### Values of density of states near the Fermi level, mean nearest-neighbour distance and work function calculated for films with (110) faces

Listed below are the density of states near the Fermi level, mean nearest-neighbour distance and work function of 17 films with (110) faces, as calculated with PBE using CP2K 2026.2.

```json
[
  {"crystal": "Pt(110)", "crystal structure": "fcc", "film": "5.6 Å", "DOS within 0.2 eV of the Fermi level (states/eV per atom)": 2.00, "mean nearest-neighbour distance (Å)": 2.71, "work function (eV)": 5.5},
  {"crystal": "Ta(110)", "crystal structure": "bcc", "film": "11.6 Å", "DOS within 0.2 eV of the Fermi level (states/eV per atom)": 1.35, "mean nearest-neighbour distance (Å)": 2.80, "work function (eV)": 4.9},
  {"crystal": "Pd(110)", "crystal structure": "fcc", "film": "9.8 Å", "DOS within 0.2 eV of the Fermi level (states/eV per atom)": 2.38, "mean nearest-neighbour distance (Å)": 2.74, "work function (eV)": 4.9},
  {"crystal": "AlRu(110)", "crystal structure": "CsCl type", "film": "6.3 Å", "DOS within 0.2 eV of the Fermi level (states/eV per atom)": 0.96, "mean nearest-neighbour distance (Å)": 2.58, "work function (eV)": 4.8},
  {"crystal": "AlCo(110)", "crystal structure": "–", "film": "8 Å, Al at the surface", "DOS within 0.2 eV of the Fermi level (states/eV per atom)": 0.71, "mean nearest-neighbour distance (Å)": 2.42, "work function (eV)": 4.8},
  {"crystal": "TiV2W(110)", "crystal structure": "Heusler", "film": "6.5 Å", "DOS within 0.2 eV of the Fermi level (states/eV per atom)": 1.66, "mean nearest-neighbour distance (Å)": 2.60, "work function (eV)": 4.6},
  {"crystal": "ZnNi(110)", "crystal structure": "P4/mmm", "film": "5.8 Å", "DOS within 0.2 eV of the Fermi level (states/eV per atom)": 0.52, "mean nearest-neighbour distance (Å)": 2.48, "work function (eV)": 4.5},
  {"crystal": "VN(110)", "crystal structure": "zinc blende", "film": "4.6 Å", "DOS within 0.2 eV of the Fermi level (states/eV per atom)": 0.84, "mean nearest-neighbour distance (Å)": 1.86, "work function (eV)": 4.4},
  {"crystal": "Ru(110)", "crystal structure": "fcc", "film": "9.3 Å", "DOS within 0.2 eV of the Fermi level (states/eV per atom)": 1.40, "mean nearest-neighbour distance (Å)": 2.59, "work function (eV)": 4.4},
  {"crystal": "WGe2(110)", "crystal structure": "I4/mmm", "film": "11.7 Å", "DOS within 0.2 eV of the Fermi level (states/eV per atom)": 0.58, "mean nearest-neighbour distance (Å)": 2.61, "work function (eV)": 4.3},
  {"crystal": "Ti6HgSn3Pb2(110)", "crystal structure": "–", "film": "7 Å, Pb at the surface", "DOS within 0.2 eV of the Fermi level (states/eV per atom)": 0.98, "mean nearest-neighbour distance (Å)": 2.87, "work function (eV)": 4.1},
  {"crystal": "NbC(110)", "crystal structure": "zinc blende", "film": "6.8 Å", "DOS within 0.2 eV of the Fermi level (states/eV per atom)": 0.33, "mean nearest-neighbour distance (Å)": 2.03, "work function (eV)": 3.9},
  {"crystal": "Sc2ZnPt(110)", "crystal structure": "Heusler", "film": "4.6 Å", "DOS within 0.2 eV of the Fermi level (states/eV per atom)": 1.12, "mean nearest-neighbour distance (Å)": 2.67, "work function (eV)": 3.6},
  {"crystal": "NbO(110)", "crystal structure": "–", "film": "8 Å, Nb at the surface", "DOS within 0.2 eV of the Fermi level (states/eV per atom)": 0.71, "mean nearest-neighbour distance (Å)": 2.07, "work function (eV)": 3.4},
  {"crystal": "Nb3Mo4(110)", "crystal structure": "C2/m", "film": "9.2 Å", "DOS within 0.2 eV of the Fermi level (states/eV per atom)": 1.00, "mean nearest-neighbour distance (Å)": 2.63, "work function (eV)": 3.4},
  {"crystal": "ZrN(110)", "crystal structure": "rock salt", "film": "6.4 Å", "DOS within 0.2 eV of the Fermi level (states/eV per atom)": 0.47, "mean nearest-neighbour distance (Å)": 2.19, "work function (eV)": 2.9},
  {"crystal": "HfTiN2(110)", "crystal structure": "P4/mmm", "film": "8.7 Å", "DOS within 0.2 eV of the Fermi level (states/eV per atom)": 0.47, "mean nearest-neighbour distance (Å)": 2.10, "work function (eV)": 2.4}
]
```

In general, a higher density of states near the Fermi level is accompanied by a larger mean nearest-neighbour distance. One deviation from the trend is found when TiV2W(110) is compared with Ti6HgSn3Pb2(110): with a higher density of states near the Fermi level (1.66 states/eV per atom against 0.98 states/eV per atom), TiV2W(110) nevertheless has a mean nearest-neighbour distance that is smaller (2.60 Å against 2.87 Å). The mean density of states near the Fermi level amounts to 0.59 states/eV per atom for the 3 crystals that contain nitrogen and to 1.12 states/eV per atom for all other crystals in the table. The highest density of states near the Fermi level in the table is found for Pd(110), at 2.38 states/eV per atom, and the lowest for NbC(110), at 0.33 states/eV per atom.